## Defect formation energy and maximum shift of a host atom in a set of point defects in crystals that contain ruthenium

What follows is a table of 10 point defects in crystals that contain ruthenium with their defect formation energy and maximum shift of a host atom. None of the values is measured. All were calculated at the PET-OMAD-S level using UPET.

| crystal | crystal structure | defect | defect formation energy (eV) | max. shift of a host atom (Å) |
|---|---|---|---|---|
| AlRu | R-3m | Ru-on-Al antisite, +1% biaxial strain in the (111) plane, cell of 32 atoms | 0.5 | 0.02 |
| AlGa5Ru6 | Pmmm | Al-on-Ga antisite (site 1 of 3), cell of 24 atoms | -0.7 | 0.02 |
| Al4RhRu3 | Im-3m | Ru vacancy, cell of 31 atoms | 1.5 | 0.02 |
| Al6Cu2Ru | P-3m1 | Cu vacancy, cell of 35 atoms | 0.8 | 0.72 |
| Na4PtRuSb4 | C2/m | Pt-on-Na antisite (15-fold site), cell of 30 atoms | 0.6 | 1.00 |
| RuO2 | P4_2/mnm | N interstitial, +1% biaxial strain in the (001) plane, cell of 25 atoms | 3.5 | 0.96 |
| LaRu4P12 | Im-3 | Xe interstitial, cell of 35 atoms | 10.4 | 1.35 |
| RuMo | WC type | Ru-on-Mo antisite, cell of 36 atoms | -0.3 | 0.03 |
| Ru | fcc | Ru interstitial, cell of 28 atoms | 8.1 | 1.03 |
| Ru3Re | P6_3/mmc | Ru vacancy, cell of 23 atoms | 3.1 | 0.05 |

As a rule, though not a strict one, the crystals with a larger maximum shift of a host atom are also those with a higher defect formation energy. The Pt-on-Na antisite in Na4PtRuSb4 does not fit this tendency: its maximum shift of a host atom is larger than that of the Ru vacancy in Ru3Re (1.00 Å against 0.05 Å), yet its defect formation energy is lower (0.6 eV against 3.1 eV). All defects here are neutral. Their energies are given for atoms exchanged with the pure elements.